Take 9 crystals that contain tungsten. Their densities were worked out with rSCAN in VASP, and that is what the table shows. The mean atomic mass is just the formula worked out, not something the calculations produce.

| crystal | mean atomic mass (u) | density (g/cm³) |
|---|---|---|
| W4Mo3 (Fmm2) | 146.17 | 15.3 |
| FeW (CsCl type) | 119.84 | 14.8 |
| W2MoN3 (P-6m2) | 84.28 | 13.7 |
| HfWSi (I4mm) | 130.14 | 13.0 |
| W2MoSi4Ge2 (Fmm2) | 80.14 | 9.5 |
| TiWO4 (I-4m2) | 49.28 | 7.5 |
| WO3 (ReO3 type) | 57.96 | 7.0 |
| Al5W (P6_322) | 53.12 | 5.8 |
| TiAl10W (P312) | 41.79 | 4.5 |

The density and the mean atomic mass go the same way on the whole, in that the higher the one, the higher the other, as a rule rather than without fail. An exception is FeW: its density is higher than that of HfWSi (14.8 g/cm³ against 13.0 g/cm³), yet its mean atomic mass is lower (119.84 u against 130.14 u). HfWSi is less dense than FeW even though its atoms are heavier, and the reason is that they take up more room, with a volume per atom of 16.65 Å³ against 13.47 Å³.